Calculated work function and density of states near the Fermi level of films with (001) faces

Listed below are the work function and density of states near the Fermi level of 10 films with (001) faces. None of the values is taken from experiment: each was calculated with PW91, with VASP 6.6.1 used for the runs. The calculations were performed on structures previously relaxed with PBEsol.

| crystal | crystal structure | film | work function (eV) | DOS within 0.2 eV of the Fermi level (states/eV per atom) |
|---|---|---|---|---|
| AuPt3(001) | C2/c | 9.1 Å | 5.63 | 1.3 |
| WGe2(001) | I4/mmm | 4.1 Å | 4.55 | 1.3 |
| WSi2(001) | I4/mmm | 3.9 Å | 4.53 | 1.1 |
| ZnBeHg2(001) | P2_1 | 18.8 Å | 4.49 | 0.3 |
| W(001) | bcc | 7.9 Å | 4.21 | 1.2 |
| Ta2WSi6(001) | C222 | 19.6 Å | 4.06 | 0.5 |
| HfSi(001) | Pnma | 7.8 Å | 4.06 | 0.8 |
| W3Mo2(001) | C2/m | 10.0 Å | 3.88 | 0.7 |
| TiNiSi2(001) | Pmmn | 14.5 Å | 3.60 | 0.6 |
| ScN(001) | rock salt | 11.2 Å | 3.54 | 0.0 |

As a rule, though not without exceptions, the density of states near the Fermi level is higher for those crystals whose work function is larger. An exception to this is found in ZnBeHg2(001) and W3Mo2(001). The work function of ZnBeHg2(001) is larger (4.49 eV against 3.88 eV), yet its density of states near the Fermi level is lower, at 0.3 states/eV per atom compared with 0.7 states/eV per atom. The largest work function in the table is found for AuPt3(001), at 5.63 eV, and the smallest work function for ScN(001), at 3.54 eV.